### Comparing point defects in crystals that contain titanium by change in volume per atom, density of states near the Fermi level and distance to the site's neighbours

Below are 7 point defects in crystals that contain titanium with their change in volume per atom, density of states near the Fermi level and distance to the site's neighbours, as calculated in VASP with BEEF-vdW.

```json
[
  {"crystal": "Ti3In", "crystal structure": "P6_3/mmc", "defect": "Zr-doped, cell of 24 atoms", "change in volume (%)": 1.471, "DOS within 0.4 eV of the Fermi level (states/eV per atom)": 1.31, "mean distance to neighbours (Å)": 3.001},
  {"crystal": "Ti", "crystal structure": "hcp", "defect": "Pd-doped, cell of 36 atoms", "change in volume (%)": -0.443, "DOS within 0.4 eV of the Fermi level (states/eV per atom)": 1.35, "mean distance to neighbours (Å)": 2.897},
  {"crystal": "TiTaAl2", "crystal structure": "P4/mmm", "defect": "Zn-doped, cell of 32 atoms", "change in volume (%)": -0.150, "DOS within 0.4 eV of the Fermi level (states/eV per atom)": 0.64, "mean distance to neighbours (Å)": 2.855},
  {"crystal": "TiNb2Mo3", "crystal structure": "P4/mmm", "defect": "Hf-doped, cell of 24 atoms", "change in volume (%)": 0.682, "DOS within 0.4 eV of the Fermi level (states/eV per atom)": 1.16, "mean distance to neighbours (Å)": 2.827},
  {"crystal": "TiAlCu2", "crystal structure": "Heusler", "defect": "Zn-doped, cell of 32 atoms", "change in volume (%)": -0.157, "DOS within 0.4 eV of the Fermi level (states/eV per atom)": 0.48, "mean distance to neighbours (Å)": 2.629},
  {"crystal": "TiB2", "crystal structure": "P6/mmm", "defect": "12.5% Nb", "change in volume (%)": 1.097, "DOS within 0.4 eV of the Fermi level (states/eV per atom)": 0.18, "mean distance to neighbours (Å)": 2.407},
  {"crystal": "Ti3AlC", "crystal structure": "Pm-3m", "defect": "Nb-doped, cell of 40 atoms", "change in volume (%)": 0.371, "DOS within 0.4 eV of the Fermi level (states/eV per atom)": 0.73, "mean distance to neighbours (Å)": 2.155}
]
```

There is no clear pattern linking the change in volume per atom to the density of states near the Fermi level in this table. The 3 crystals that contain aluminium have a mean change in volume per atom of 0.021 %, the others one of 0.702 %. In terms of change in volume per atom, Pd-doped Ti sits at the low end with -0.443 % and Zr-doped Ti3In at the high end with 1.471 %.